**Table of effective hole mass, effective electron mass and minimum direct gap for crystals of four elements**

Below are the effective hole mass, effective electron mass and minimum direct gap of 10 crystals of four elements. These were computed, not measured. We used LDA as run in SIESTA 5.4.2. The crystal structures had been relaxed with PBE before these calculations. We did not calculate the mean atomic mass. We read it off the chemical formula.

```
crystal              hole mass (mₑ)  mean atomic mass (u)  electron mass (mₑ)  minimum direct gap (eV)
MgZnCd2O4 (P3m1)               0.29                  47.3                 0.1                     0.34
SrTiAl2O6 (P4/mmm)             0.62                  28.5                 0.9                     0.83
Pb8Te3Se4S (P3m1)              0.84                 149.3                 0.4                     0.94
ZnCdSn2O6 (R3)                 2.67                  51.1                 0.2                     1.06
KSn2BiO6 (Amm2)                1.63                  58.1                 0.3                     1.34
Mg8Te3Se4S (P3m1)              0.53                  57.8                 0.2                     1.40
Ga3In3WO12 (R3)                4.24                  48.9                 0.3                     1.97
Ba2ZrTiO6 (P4/mmm)             1.24                  51.0                 0.6                     2.19
Rb2SrPbBr6 (P2_1/c)            0.50                  94.5                 0.4                     2.50
KZr2BiO6 (C2/m)                0.70                  52.7                 1.2                     3.06
```

No clear pattern connected minimum direct gap with effective hole mass among these crystals.

A calculation of this kind says nothing on whether a crystal can be made. Some of these are known only on paper.